**Calculated surface energy and mean nearest-neighbour distance for films with (001) faces**

The values in the following table, the surface energy and mean nearest-neighbour distance of 14 films with (001) faces, were obtained from MACE-MPA-0 calculations in MACE 0.3.16.

| crystal | crystal structure | film | surface energy (J/m²) | mean nearest-neighbour distance (Å) |
|---|---|---|---|---|
| Al2Co(001) | P2/m | 12.7 Å | 1.64 | 2.47 |
| Fe(001) | bcc | 9.9 Å | 2.50 | 2.47 |
| Co(001) | fcc | 15.6 Å | 2.61 | 2.45 |
| NiRuGe2(001) | P2_1 | 9.5 Å | 1.51 | 2.43 |
| Al2Si2O7(001) | C2/c | 8.8 Å | 1.34 | 1.65 |
| ScN(001) | rock salt | 9.0 Å | 1.41 | 2.18 |
| Zr2N(001) | rutile | 6.6 Å | 2.08 | 2.16 |
| Mg2Zn(001) | C2/m | 7.1 Å | 0.69 | 2.79 |
| ZrTiO4(001) | P2_1 | 5.1 Å | 1.87 | 1.95 |
| AgReO4(001) | I4_1/a | 11.6 Å | 0.25 | 1.87 |
| Ti2MoSi6(001) | C222 | 19.6 Å | 1.71 | 2.55 |
| Ni(001) | fcc | 3.5 Å | 2.25 | 2.43 |
| HfC(001) | rock salt | 4.6 Å | 1.99 | 2.21 |
| InAs(001) | rock salt | 11.5 Å | 0.25 | 2.82 |

At 2.82 Å, the mean nearest-neighbour distance of InAs(001) is the largest in the table. At the other end stands Al2Si2O7(001), whose mean nearest-neighbour distance of 1.65 Å is the smallest. Knowing the surface energy of one of these crystals tells us little about its mean nearest-neighbour distance.